This section collects elastic constant C33, elastic constant C11 and minimum optical phonon frequency for 15 crystals of space group I-42m. The values are results of PBEsol calculations carried out with the unnamed plane-wave code.

```
crystal      C33 (GPa)  C11 (GPa)  min. optical phonon at Γ (cm⁻¹)
BaNa2SiSe4       46.45         58                             56.3
Ca2AlAgTe4       51.45         37                             26.2
SrCu2SiS4        56.04        118                             60.7
Ag2HgSiTe4       58.83         61                             22.8
MgCd2HgSe4       62.55         61                             33.4
AlNi2AgTe4       72.89         75                             46.4
Cu3SbTe4         73.29         75                             49.1
La4FeRu3Si4      80.68        232                             86.0
CdAg2SiS4        85.65         85                             36.9
ScGaCu2S4        94.87        102                             68.6
HfZnCu2S4       101.03        102                             60.1
TaCu3S4         113.78        113                             61.3
GaCu2BS4        145.48        147                             97.3
CaRu4Sn6        196.94        192                             66.0
HfCo4Ge6        282.02        268                             83.8
```

There is a general tendency for the minimum optical phonon frequency to be higher in crystals whose elastic constant C11 is higher. An exception is found in CdAg2SiS4 and BaNa2SiSe4. The elastic constant C11 is 85 GPa for CdAg2SiS4 and 58 GPa for BaNa2SiSe4, so CdAg2SiS4 has the higher elastic constant C11, while its minimum optical phonon frequency, 36.9 cm⁻¹, is lower than that of BaNa2SiSe4, 56.3 cm⁻¹. Of all entries, Ag2HgSiTe4 shows the lowest minimum optical phonon frequency, 22.8 cm⁻¹, and GaCu2BS4 the highest, 97.3 cm⁻¹. Crystals that contain silver, of which there are 4, show a mean minimum optical phonon frequency of 33.1 cm⁻¹, while the other crystals average 65.7 cm⁻¹.